Maximum gap near the Fermi level and outward shift of the neighbours of point defects in crystals that contain sulfur

Here are 8 point defects in crystals that contain sulfur with their maximum gap near the Fermi level and outward shift of the neighbours. Every value comes from an LDA calculation in the unnamed code.

| crystal | crystal structure | defect | max. gap near the Fermi level (eV) | mean outward shift of neighbours (Å) |
|---|---|---|---|---|
| Cd2HgSeS2 | Cm | S vacancy (next to 3 Cd and 1 Hg), cell of 35 atoms | 0.960 | −0.346 |
| InPS4 | I-4 | S vacancy, cell of 29 atoms | 1.918 | −0.257 |
| In4SeS5 | C2 | S-on-Se antisite, cell of 40 atoms | 0.232 | −0.068 |
| GeSnSeS3 | C2/m | S vacancy (next to 2 Ge and 1 Sn), cell of 23 atoms | 0.280 | 0.097 |
| CaSeS | Cc | Se vacancy, cell of 23 atoms | 0.804 | −0.140 |
| TiSnS4 | I-4 | Ti-on-Sn antisite, cell of 30 atoms | 1.054 | −0.155 |
| SnPbSeS | – | S-on-Se antisite, sheet, cell of 36 atoms | 1.138 | −0.048 |
| PbS | – | Pb vacancy, sheet, cell of 35 atoms | 1.485 | 0.097 |

In this table, maximum gap near the Fermi level and outward shift of the neighbours show no clear relation.